### The minimum optical phonon frequency and elastic constant C12 of crystals of space group R3 from calculation

Below are the minimum optical phonon frequency and elastic constant C12 of 15 crystals of space group R3. They were calculated, not measured. The method was SevenNet-l3i5, and the program was SevenNet.

```
crystal     min. optical phonon at Γ (cm⁻¹)  C12 (GPa)
FeNi3Si4                              124.3        181
Al3InO6                               177.2        157
ScAl2InO6                             167.5        156
Ti2RuBiO6                              57.7        146
MgCuGeSnO6                            126.3        145
HfTiInCuO6                             81.8        139
Al5GaN6                               197.7        132
ZnCdSn2O6                              97.1        126
FeRuBi2O6                              77.7        120
Os4Si3Ge                               85.7        118
Zr3GaMo3Sn                            106.4        110
Si3Pb3N8                               62.3        101
Pt4Bi7Sb                               29.7         77
Li2Nb2S3O3                             38.6         76
Li2TaNbS6                              49.6         39
```

The highest minimum optical phonon frequency in the table belongs to Al5GaN6, with 197.7 cm⁻¹. The lowest belongs to Pt4Bi7Sb, with 29.7 cm⁻¹. In most pairs of crystals, the one with the higher minimum optical phonon frequency also has the higher elastic constant C12. An exception appears with Zr3GaMo3Sn and Ti2RuBiO6. With 106.4 cm⁻¹, Zr3GaMo3Sn has the higher minimum optical phonon frequency, while Ti2RuBiO6 has 57.7 cm⁻¹. The elastic constant C12 of Zr3GaMo3Sn, 110 GPa, is lower than the 146 GPa of Ti2RuBiO6. Split the table into the 3 crystals that contain aluminium and the others. The mean minimum optical phonon frequency is 180.8 cm⁻¹ in the first group. It is 78.1 cm⁻¹ in the second.

These calculations do not show whether every crystal here can be made. Some of them exist only on paper.